## Computed change in volume per atom and substitution energy for silicon-doped crystals

The table below lists the change in volume per atom and substitution energy of 18 silicon-doped crystals, calculated with SevenNet-0 in SevenNet.

| crystal | crystal structure | defect | change in volume (%) | substitution energy (eV) |
|---|---|---|---|---|
| HfO2 | P2_1/c | Si-doped, cell of 24 atoms | −1.59 | 4.32 |
| ZrHfO4 | Cmmm | Si-doped, cell of 24 atoms | −4.72 | 4.14 |
| ZrHf3O8 | Pmm2 | Si-doped, cell of 24 atoms | −1.72 | 2.85 |
| Nb2C | CdI2 type | Si-doped, cell of 27 atoms | 3.02 | 2.66 |
| CdTe | wurtzite | Si-doped, cell of 36 atoms | −0.77 | 2.32 |
| Rb3As | P6_3/mmc | Si-doped, cell of 24 atoms | 1.01 | 2.18 |
| ZnS | R3m | Si-doped, cell of 30 atoms | 0.27 | 1.99 |
| ScAlO3 | R32 | Si-doped, cell of 40 atoms | −1.22 | 1.90 |
| GaInHgTe4 | I-4 | Si-doped, cell of 35 atoms | −1.84 | 0.91 |
| InAlSb2 | I-42d | Si-doped, cell of 32 atoms | −1.49 | 0.80 |
| Al4Ga4As5P3 | Pm | Si-doped, cell of 32 atoms | −0.53 | 0.71 |
| Al5SbAs4 | I-4 | Si-doped, cell of 40 atoms | −1.06 | 0.61 |
| Al5InN6 | P3m1 | Si-doped, cell of 48 atoms | −0.53 | 0.22 |
| GaNi | CsCl type | Si-doped, cell of 32 atoms | −0.75 | −0.24 |
| In2CS | P3m1 | Si-doped, +1% biaxial strain in the (0001) plane, cell of 36 atoms | −0.93 | −0.32 |
| Sc3GaN4 | Pmm2 | Si-doped, cell of 32 atoms | −1.29 | −1.32 |
| ScGaN2 | P3m1 | Si-doped, cell of 36 atoms | −1.38 | −1.56 |
| SrLaGaO4 | I4mm | Si-doped, cell of 35 atoms | −1.59 | −1.69 |

Among these crystals, Si-doped HfO2 has the highest substitution energy, at 4.32 eV, and Si-doped SrLaGaO4 the lowest, at −1.69 eV. The values in the table reveal no clear connection between substitution energy and change in volume per atom. A mean substitution energy of 3.77 eV is found for the 3 crystals that contain hafnium, compared with 0.61 eV for the rest.

Only neutral defects are considered, and their energies assume atoms exchanged with the pure elements.